For 12 crystals of space group I4/mmm the table gives maximum atomic spin moment and density of states near the Fermi level, each value calculated at the PBEsol level with VASP.

```
crystal   max. spin moment of an atom (μB)  DOS within 0.2 eV of the Fermi level (states/eV per atom)
CaCo2As2                             0.600                                                      0.568
Ce2CuS4                              0.769                                                      1.840
Gd2CuS4                              6.754                                                      0.187
LuMn2Si2                             1.750                                                      0.514
Co3Ni                                1.640                                                      1.026
AlCo2Pt                              1.293                                                      1.087
BaMn2Bi2                             3.674                                                      0.948
Ba2CuWO6                             0.549                                                      0.132
GdOs2Si2                             6.801                                                      0.609
Co2Cu                                1.658                                                      1.297
NdAu2Si2                             3.065                                                      1.198
TlCo2Se2                             0.728                                                      0.760
```

GdOs2Si2 comes out with the largest maximum atomic spin moment in the table, 6.801 μB, while Ba2CuWO6 has the smallest, 0.549 μB. If you try to line up the maximum atomic spin moments against the densities of states near the Fermi level, no clear pattern comes out for these crystals. The 5 crystals that contain cobalt have a mean maximum atomic spin moment of 1.184 μB, while the others average 3.337 μB.